Values: volume per atom and density of 20 crystals of space group Cm, obtained from PBE+D3(BJ) calculations run in VASP. The mean atomic mass follows directly from the formula. These calculations do not show whether all of these crystals can be made. Some exist only on paper.

\begin{tabular}{lrrr}
\hline
crystal & volume per atom (Å³) & mean atomic mass (u) & density (g/cm³) \\
\hline
Sb4AsTe4Br & 30.28 & 115.2 & 6.32 \\
Bi4Te3Se3 & 30.06 & 145.6 & 8.04 \\
Be2IBr3 & 28.45 & 64.1 & 3.74 \\
Sb4Te2Se3S & 27.59 & 101.1 & 6.09 \\
Sb4Se3S3 & 25.00 & 82.0 & 5.45 \\
ReMoTe4 & 24.45 & 132.1 & 8.97 \\
Ti2As3P2I3 & 24.30 & 76.3 & 5.22 \\
TaBiSe2S2 & 24.01 & 102.0 & 7.05 \\
PtSn2Se5S & 23.77 & 95.5 & 6.67 \\
Ta2NbTe4Se2 & 23.67 & 124.8 & 8.75 \\
HfSn2SeS5 & 22.90 & 72.8 & 5.28 \\
WMoTe3S & 22.61 & 115.8 & 8.50 \\
ZnCuAsCl & 20.24 & 59.8 & 4.91 \\
W3MoSe4S4 & 18.61 & 91.0 & 8.12 \\
W4Se3S5 & 18.26 & 94.4 & 8.58 \\
W2Mo2Se3S5 & 18.26 & 79.7 & 7.25 \\
ReMo3TeS7 & 17.95 & 68.8 & 6.37 \\
TaMoS4 & 17.78 & 67.5 & 6.31 \\
NbWMoS6 & 17.49 & 62.8 & 5.96 \\
AlB7P2N6 & 10.83 & 15.5 & 2.38 \\
\hline
\end{tabular}

At the extremes of density stand ReMoTe4 with 8.97 g/cm³ and AlB7P2N6 with 2.38 g/cm³. The mean atomic mass mostly rises with the density: a higher density tends to come with a higher mean atomic mass. Compare W3MoSe4S4 and Sb4AsTe4Br: the density is 8.12 g/cm³ against 6.32 g/cm³, so higher for W3MoSe4S4, but the mean atomic mass of W3MoSe4S4, 91.0 u, is lower than the 115.2 u of Sb4AsTe4Br. The lower density of Sb4AsTe4Br comes from its larger volume per atom, 30.28 Å³ against 18.61 Å³ for W3MoSe4S4. This outweighs its heavier atoms. The 7 crystals that contain tellurium have a mean density of 7.58 g/cm³, the others one of 5.92 g/cm³. The density hardly separates Bi4Te3Se3 (8.04 g/cm³) from W3MoSe4S4 (8.12 g/cm³), but the mean atomic mass does: 145.6 u against 91.0 u.